# Films that contain sodium: band gap and surface energy

We calculated the band gap and surface energy of 12 films that contain sodium with PBEsol, using VASP 6.6.1, and collected the results in the table below.

```
crystal,crystal structure,film,band gap (eV),surface energy (J/m²)
NaGa4(100),I4/mmm,8.4 Å,0.00,0.690
NaPb3(111),Cu3Au type,14.0 Å,0.00,0.387
NaFe2Sb2(100),I4/mmm,3.5 Å,0.00,0.822
NaMo3Se3(0001),P6_3/m,4.5 Å,0.00,1.089
Na3P(0001),P6_3/mmc,8.8 Å,0.51,0.350
Na3AlP2(001),Ibam,4.5 Å,0.74,0.504
NaSnN(11-20),P6_3mc,6.6 Å,0.78,0.885
NaSbTe2(11-20),R-3m,8.7 Å,0.86,0.318
NaBiSe2(11-20),R3m,9.8 Å,1.34,0.063
NaTaO3(001),Pnma,8.2 Å,2.31,1.270
Na2CdCl4(010),Pbam,17.7 Å,3.78,0.241
NaMgF3(100),Pnma,8.2 Å,5.85,0.694
```

For this set of crystals, knowing the band gap tells us little about the surface energy. For the surface energy, the range runs from 0.063 J/m² for NaBiSe2(11-20) up to 1.270 J/m² for NaTaO3(001).